Below, effective hole mass and minimum direct gap for 11 crystals of three elements. All of it was calculated in VASP at the r2SCAN level. The atoms sit where a prior PBEsol relaxation put them.

\begin{tabular}{lrr}
\hline
crystal & hole mass (mₑ) & minimum direct gap (eV) \\
\hline
Al3GaSe6 (R3) & 0.502 & 1.4 \\
AlGa3P4 (R3m) & 0.256 & 2.2 \\
Zn3CdTe4 (P3m1) & 0.308 & 1.5 \\
InBiS2 (P3m1) & 0.588 & 1.9 \\
Zn2HgTe3 (I-4m2) & 0.161 & 0.9 \\
YInN2 (P-4m2) & 0.975 & 1.9 \\
ZrCO4 (I4\_1/amd) & 2.199 & 5.0 \\
Si3CO8 (Cmmm) & 1.371 & 2.5 \\
In2BrCl (Amm2) & 0.269 & 1.4 \\
Y2Sc3N5 (I4/mmm) & 0.361 & 0.5 \\
Ge7Se4S3 (R3m) & 0.092 & 0.4 \\
\hline
\end{tabular}

The largest minimum direct gap belongs to ZrCO4, at 5.0 eV, and the smallest minimum direct gap to Ge7Se4S3, at 0.4 eV. Sort by effective hole mass and the minimum direct gap mostly climbs along, though a few crystals step out of line. Take Al3GaSe6 and AlGa3P4: the effective hole mass is larger for Al3GaSe6 (0.502 mₑ against 0.256 mₑ), but the minimum direct gap is smaller (1.4 eV against 2.2 eV). Y2Sc3N5 and In2BrCl break the trend too: Y2Sc3N5 has the larger effective hole mass, 0.361 mₑ against 0.269 mₑ, yet its minimum direct gap is smaller, 0.5 eV against 1.4 eV.